Crystals that contain nitrogen: band gaps

The band gaps listed here for 14 crystals that contain nitrogen are calculated values (HSE06@PBE, GPAW). Structures were relaxed beforehand with PBEsol. The mean atomic mass is taken from the formula, not computed.

```
crystal,mean atomic mass (u),band gap (eV)
AlGa2P2N (Imm2),40,1.160
Ga2InN3 (I-4m2),49,1.792
CsRbRe2N4F4 (C2),60,2.058
Hf2SiGe3N8 (Cm),51,2.350
Zr3Ge3N8 (R-3m),43,2.402
Si3GeSn2N8 (R3m),36,2.752
SrMg2N2 (P-3m1),33,2.965
Al2GaInN4 (Pmm2),37,2.969
Na3LiH8N4 (C2),9,3.486
RbInH8N4 (P4/n),19,3.808
Al7GaN8 (P4/mmm),23,4.085
Al2GaBN4 (I-42m),24,4.346
Si3N4 (Fd-3m),20,4.729
Al7BN8 (Pm),19,5.656
```

The band gap ranges from 1.160 eV for AlGa2P2N to 5.656 eV for Al7BN8. In this table, a larger band gap usually comes with a lower mean atomic mass. The tendency fails for Hf2SiGe3N8 compared with AlGa2P2N. Its band gap is larger (2.350 eV against 1.160 eV), but its mean atomic mass is higher (51 u against 40 u).